The mean nearest-neighbour distance and minimum direct gap of crystals that contain indium

The table lists the mean nearest-neighbour distance and minimum direct gap of 20 crystals that contain indium, all calculated with LDA in CP2K.

```
crystal            mean nearest-neighbour distance (Å)  minimum direct gap (eV)
Al2InSb2As (Cm)                                  2.547                    0.650
InBSbP (P3m1)                                    2.184                    0.592
ScGaIn2N4 (P3m1)                                 2.047                    0.714
ScAlIn2O6 (P-6m2)                                1.985                    2.533
GaIn2AsP2 (I-4m2)                                2.467                    0.334
Al2GaIn2P5 (Imm2)                                2.380                    1.394
Al2In2As3P (R3m)                                 2.471                    0.693
Sc2GaIn2N5 (Imm2)                                2.189                    1.230
Al3InAs4 (Amm2)                                  2.455                    1.199
AlGaIn2N4 (Pmm2)                                 2.034                    0.874
Sc2AlIn2N5 (Imm2)                                2.167                    1.440
AlIn2N3 (I-4m2)                                  2.024                    0.610
Al2InSb3 (P3m1)                                  2.662                    0.804
Sc2GaInN4 (Pm)                                   2.016                    1.788
YAl2InN4 (P-42m)                                 1.981                    2.031
Ga3In2P5 (R3m)                                   2.384                    0.719
Ga3In2N5 (R3m)                                   1.983                    0.269
Ga3InSe2S2 (P3m1)                                2.426                    0.859
InB2PN2 (P3m1)                                   1.660                    0.517
Ga3InP4 (P3m1)                                   2.362                    0.652
```

The minimum direct gap does not follow the mean nearest-neighbour distance in any clear way within this set. With almost equal mean nearest-neighbour distances (2.047 Å and 2.016 Å), ScGaIn2N4 and Sc2GaInN4 still differ clearly in minimum direct gap, at 0.714 eV and 1.788 eV.